# Crystals that contain cobalt: degree of spin polarisation near the Fermi level, formation energy and maximum atomic spin moment

Using CP2K 2026.2 with PBEsol, degree of spin polarisation near the Fermi level, formation energy and maximum atomic spin moment were computed for 7 crystals that contain cobalt, and these values make up the table below. Only the mean atomic mass was obtained without calculation, simply from the formula.

| crystal | structure | degree of spin polarisation (%) | formation energy (eV/atom) | max. spin moment of an atom (μB) | mean atomic mass (u) |
|---|---|---|---|---|---|
| CoNi3GePb | P3m1 | 16.27 | 0.138 | 0.454 | 86 |
| CoAs | wurtzite | 32.84 | 0.103 | 0.528 | 67 |
| FeCo2Pt | C2/m | 72.13 | 0.078 | 2.845 | 92 |
| CoRu3Si2Ge2 | Pm | 13.93 | −0.338 | 0.637 | 70 |
| Al4CoNiPt2 | I4mm | 16.84 | −0.764 | 0.696 | 77 |
| MgCoO3 | cubic perovskite | 77.88 | −1.199 | 1.803 | 26 |
| CaCoO3 | cubic perovskite | 75.52 | −1.772 | 1.829 | 29 |

As a rule, though not without exceptions, a larger maximum atomic spin moment goes together with a higher degree of spin polarisation near the Fermi level in this table. Compare FeCo2Pt with MgCoO3. With 2.845 μB against 1.803 μB, FeCo2Pt has the larger maximum atomic spin moment, and still its degree of spin polarisation near the Fermi level is lower: 72.13 % against 77.88 %.